**Calculated maximum zone-centre phonon frequency without LO shift, minimum optical phonon frequency and volume per atom of crystals that contain magnesium**

All values below come from PET-OMat-S calculations in UPET and give the maximum zone-centre phonon frequency without LO shift, minimum optical phonon frequency and volume per atom of 18 crystals that contain magnesium.

```
crystal             max. phonon at Γ, no LO shift (cm⁻¹)  min. optical phonon at Γ (cm⁻¹)  volume per atom (Å³)
MgPb2SeS2 (P-3m1)                                  237.3                               46                  24.7
Mg2AlTl (F-43m)                                    201.9                               95                  22.7
Y4MgScOs2 (R-3m)                                   253.0                              −60                  22.5
MgZnTe2O8 (P2)                                     754.3                              122                  11.6
MgCr4CoO8 (F-43m)                                  649.4                              200                  10.9
Mg5HgTeSe5 (P3m1)                                  305.7                               21                  28.8
MgCuP (P6_3/mmc)                                   324.3                               71                  15.6
MgGa2C2 (P-6m2)                                    768.0                              −63                  13.9
Y2Mg3In3 (P-6m2)                                   245.0                             −114                  27.8
MgHfAg2Se4 (P-3m1)                                 252.0                               10                  25.4
Mg2ZnCdSe4 (Pm)                                    297.2                               44                  26.8
MgAl4CoO8 (F-43m)                                  738.3                              210                   9.8
Mg3Zn (Cu3Au type)                                 278.1                              116                  20.2
Mg3NiC4 (Immm)                                    1407.8                              151                  10.8
Mg2Zn5Te6S (R3m)                                   292.7                               20                  29.5
MgCdSeS (Pmm2)                                     314.9                               64                  26.4
MgCoO2 (R-3m)                                      542.4                              219                   9.7
Mg3HgTe3Se (R3m)                                   269.0                               22                  33.2
```

Of all entries, MgCoO2 shows the smallest volume per atom, 9.7 Å³, and Mg3HgTe3Se the largest volume per atom, 33.2 Å³. As a rule, where the minimum optical phonon frequency is higher, the volume per atom is smaller. Not every pair follows the rule. The minimum optical phonon frequency of MgCdSeS is higher than that of MgGa2C2, 64 cm⁻¹ against −63 cm⁻¹, yet its volume per atom, 26.4 Å³, is larger than that of MgGa2C2, 13.9 Å³.

Negative entries in the table mark imaginary frequencies. They show that this form of the structure is not stable.